## Calculated mean nearest-neighbour distance and transverse speed of sound of crystals that contain yttrium

The 12 crystals that contain yttrium considered here were each calculated with PET-MAD-S 1.6, using UPET 0.3.1, and their mean nearest-neighbour distance and transverse speed of sound are collected in the table.

```
crystal	structure	mean nearest-neighbour distance (Å)	transverse speed of sound (km/s)
YFe2Si2	I4/mmm	2.408	3.57
LuYCuOs	F-43m	2.926	1.83
YTaC2	R-3m	2.322	3.93
Y4Zn2CuIr	R-3m	2.987	2.21
YAl2InN4	P2/m	2.142	4.62
Y5Si3Ge	P6_3/mcm	2.937	3.00
CaY4CdSe8	F-43m	2.772	1.78
Y2ScInN4	R3m	2.352	4.11
YSn3	Cu3Au type	3.323	1.18
Y6AlGaCd2S14	P3	2.508	2.84
Th3Y	Cu3Au type	3.556	1.51
YTi2AlN4	P-42m	1.981	4.09
```

The largest mean nearest-neighbour distance in the table belongs to Th3Y, with 3.556 Å. At the other end of the range lies YTi2AlN4, with 1.981 Å. In the majority of cases, the crystals of higher transverse speed of sound are those of smaller mean nearest-neighbour distance. An exception is Y4Zn2CuIr. Its transverse speed of sound (2.21 km/s) is higher than that of CaY4CdSe8 (1.78 km/s), yet its mean nearest-neighbour distance, 2.987 Å, is larger than the 2.772 Å of CaY4CdSe8.